**Crystals of four elements and their calculated formation energy and maximum atomic spin moment**

For 10 crystals of four elements, the formation energy and maximum atomic spin moment were computed at the PBE+U level with VASP 6.6.1. The results are collected in the table.

```
crystal      structure  formation energy (eV/atom)  max. spin moment of an atom (μB)
Sr2YV3O9            P1                      -2.995                              1.80
Eu2CdB2O6         C2/m                      -2.823                              6.74
Na2InCoF7         Ima2                      -2.794                              2.80
Ca2VFeO5            Cc                      -2.696                              4.15
Li3Fe3OF7           Cc                      -2.660                              3.75
Sr3VAgO6          R-3c                      -2.593                              0.00
CsTa3Co2O10     P4/mmm                      -2.509                              2.74
Sr2YFe4O8         Cmmm                      -2.324                              4.05
VMnCuO4           Cmcm                      -1.928                              4.59
MnNi2Sn3O9        C2/c                      -1.644                              4.57
```

No clear relation between the formation energy and the maximum atomic spin moment is apparent in this table. Among the crystals listed, Eu2CdB2O6 has the largest maximum atomic spin moment, at 6.74 μB, and Sr3VAgO6 the smallest, at 0.00 μB.